### Electron affinity, minimum direct gap and ionisation energy computed for films with (010) faces

The following table gives calculated electron affinity, minimum direct gap and ionisation energy for 7 films with (010) faces. The calculations used HSE06@PBE and were carried out with GPAW 26.7.0. The crystal structures were relaxed beforehand with PBE.

```
crystal        crystal structure    film  electron affinity (eV)  minimum direct gap (eV)  ionisation energy (eV)
ZrHfO4(010)                 Pmmn   5.4 Å                   1.671                    4.390                   6.061
MgZnF4(010)                 Cmmm  13.5 Å                   3.823                    6.378                  10.201
Ga3In2P5(010)                 Cm   4.0 Å                   3.376                    2.689                   5.949
Ge2TeS(010)                   Cm   8.1 Å                   3.796                    1.598                   5.259
Al4As3P(010)                  Cm   4.0 Å                   3.439                    2.890                   6.168
BaS2(010)                   C2/c   4.8 Å                   2.921                    3.117                   5.876
SnS(010)                    Pnma   8.1 Å                   3.857                    1.747                   5.484
```

The minimum direct gap and the ionisation energy broadly increase together: where the minimum direct gap is larger, the ionisation energy is usually higher. The tendency does not hold for ZrHfO4(010) and Al4As3P(010). Although the minimum direct gap of ZrHfO4(010) is larger (4.390 eV compared with 2.890 eV), its ionisation energy, 6.061 eV, is lower than that of Al4As3P(010), 6.168 eV. Of the crystals listed, MgZnF4(010) has the largest minimum direct gap (6.378 eV) and Ge2TeS(010) the smallest (1.598 eV). For the 3 crystals that contain sulfur, the minimum direct gap averages 2.154 eV. The other crystals average 4.087 eV.